Formation energy and maximum zone-centre phonon frequency without LO shift of crystals that contain copper: calculated values

Using the unnamed code and r2SCAN, we determined the formation energy and maximum zone-centre phonon frequency without LO shift of 10 crystals that contain copper. The table summarizes these results.

\begin{tabular}{lrrr}
\hline
crystal & structure & formation energy (eV/atom) & max. phonon at Γ, no LO shift (cm⁻¹) \\
\hline
BeCu2 & cubic Laves & 0.36 & 433.26 \\
CuInS2 & R3m & -0.59 & 343.10 \\
Cu3SbS4 & I-42m & -0.33 & 316.92 \\
TiAlCu2 & P4/mmm & -0.24 & 292.61 \\
SrCuP & P6\_3/mmc & -0.96 & 262.91 \\
SrCu5 & P6/mmm & -0.05 & 246.63 \\
CuIr & WC type & 0.13 & 243.76 \\
CuIrW2 & Pmm2 & 0.02 & 230.32 \\
CoCuAgSn & Pmmm & 0.28 & 210.23 \\
Zn2CuAu & Heusler & -0.15 & 166.70 \\
\hline
\end{tabular}

The values gave no indication of a clear link between the maximum zone-centre phonon frequency without LO shift and the formation energy. The formation energy ranged from -0.96 eV/atom for SrCuP to 0.36 eV/atom for BeCu2.